I ran PET-OMat-S calculations in UPET for 8 crystals of space group Pm that contain silicon and collected their maximum zone-centre phonon frequency without LO shift and shear modulus in the table below.

```
crystal      max. phonon at Γ, no LO shift (cm⁻¹)  shear modulus (GPa)
ScHf3Ti4Si8                                414.41                 88.0
Ni2Ru2Si3Ge                                412.44                 81.3
HfV3Si3Ge                                  460.70                 74.6
Ni3PdSi4                                   404.11                 60.7
Ti2PtWSi4                                  412.97                 57.8
TaNi6Ir2Si3                                402.96                 56.3
Ni3PdPt2Si2                                366.58                 49.2
CoPd3Pt2Si3                                395.75                 43.5
```

Of all entries, HfV3Si3Ge shows the highest maximum zone-centre phonon frequency without LO shift (460.70 cm⁻¹), while Ni3PdPt2Si2 shows the lowest maximum zone-centre phonon frequency without LO shift (366.58 cm⁻¹). Shear modulus and maximum zone-centre phonon frequency without LO shift broadly move together. Most crystals with a higher shear modulus also have a higher maximum zone-centre phonon frequency without LO shift. An example against the trend: ScHf3Ti4Si8 has a higher shear modulus than HfV3Si3Ge, 88.0 GPa compared with 74.6 GPa, and still a lower maximum zone-centre phonon frequency without LO shift, 414.41 cm⁻¹ compared with 460.70 cm⁻¹. Averaged over the 3 crystals that contain palladium, the maximum zone-centre phonon frequency without LO shift is 388.81 cm⁻¹, against 420.70 cm⁻¹ for the rest.